The following table gives calculated electron affinity and band gap for 8 films that contain germanium. The calculations used vdW-DF2 and were carried out in SIESTA. Before these calculations, all structures had been relaxed with PBE.

```
crystal         crystal structure              film  electron affinity (eV)  band gap (eV)
SiGeO4(110)                C222_1             5.1 Å                    4.66            4.1
SiGe(001)                    Pmma  11.2 Å, H-capped                    3.82            1.4
SiGe2(100)                  I-4m2   8.0 Å, H-capped                    3.65            1.2
GeSnS2(010)                    Cm             7.9 Å                    3.86            1.0
ZnGeN2(11-20)                 R3m             4.8 Å                    5.37            0.5
ZnGeSeC(11-20)                R3m             5.3 Å                    4.53            0.3
TiGeO4(010)                  Cmmm             6.5 Å                    6.37            1.7
GeSnO4(010)                  Cmmm             6.6 Å                    6.78            1.1
```

No clear trend links band gap to electron affinity in this set of crystals.